### Computed volume per atom and minimum direct gap for crystals that contain bromine

Listed here are 17 crystals that contain bromine with their volume per atom and minimum direct gap, calculated with PBE in GPAW 26.7.0.

```
crystal              volume per atom (Å³)  minimum direct gap (eV)
Cs3PBr6 (Fm-3m)                     43.08                      2.6
CsTlBrCl (P4mm)                     43.06                      2.9
CsBr (CsCl type)                    42.36                      4.3
CsPbBrCl2 (P4/mmm)                  39.53                      1.8
Cs2Na2PBr (P4mm)                    36.86                      0.4
K3PBr6 (Fm-3m)                      36.82                      2.5
CsGeBr2Cl (Cm)                      36.25                      1.4
Sr2IBrCl2 (R3m)                     35.47                      4.3
Cs2InAgBr6 (Fm-3m)                  35.23                      0.2
Cs2InCuBr6 (I4/mmm)                 34.93                      1.0
K3BrCl2 (P-6m2)                     33.87                      4.3
Na3I2Br (P-3m1)                     32.31                      3.3
Rb2BrF (P4/mbm)                     32.28                      3.6
Zn2GeP2Br2 (C2)                     25.61                      0.7
CuHgSBr (Pmma)                      25.21                      0.5
PbSbBrO2 (I4mm)                     20.47                      2.1
TaBrO2 (P4/mmm)                     20.11                      2.0
```

The volume per atom of Cs3PBr6 (43.08 Å³) is close to that of CsBr (42.36 Å³). The minimum direct gap, however, is 2.6 eV for Cs3PBr6 and 4.3 eV for CsBr. We find no clear link between the volume per atom and the minimum direct gap here.